Results for crystals of space group R-3m that contain nitrogen: maximum zone-centre phonon frequency without LO shift, elastic constant C13 and bulk modulus

All values in the table were calculated with PET-OMat-S using UPET. They cover the maximum zone-centre phonon frequency without LO shift, elastic constant C13 and bulk modulus of 17 crystals of space group R-3m that contain nitrogen.

```
crystal	max. phonon at Γ, no LO shift (cm⁻¹)	C13 (GPa)	bulk modulus (GPa)
Ce2AsN	264.16	72.45	96.7
NaN3	2235.52	19.25	24.4
ZnCN2	2054.72	70.63	100.1
Sc5Ga2N7	644.16	85.31	195.4
TaAgN2	706.22	93.70	172.9
Sc7AlN8	658.97	86.27	198.5
TaCrN2	529.87	225.53	281.1
SrZrN2	572.68	62.96	145.2
TiCdN2	590.22	99.00	183.7
ZnSiN2	708.99	97.87	220.7
ZrHf4N5	513.39	178.22	248.5
Ti2SiN	587.43	129.26	164.0
LaScAl2N4	618.32	85.93	172.7
GaAlN2	660.21	58.64	213.7
Zr4TiN5	523.34	167.87	239.9
Nb5C2N3	596.01	221.00	278.3
Zr2Hf2TiN5	536.46	163.75	242.4
```

A higher elastic constant C13 mostly goes with a higher bulk modulus. Ti2SiN and GaAlN2 do not follow this: Ti2SiN has the higher elastic constant C13 (129.26 GPa against 58.64 GPa), but its bulk modulus is lower (164.0 GPa against 213.7 GPa). The highest bulk modulus belongs to TaCrN2 and the lowest bulk modulus to NaN3.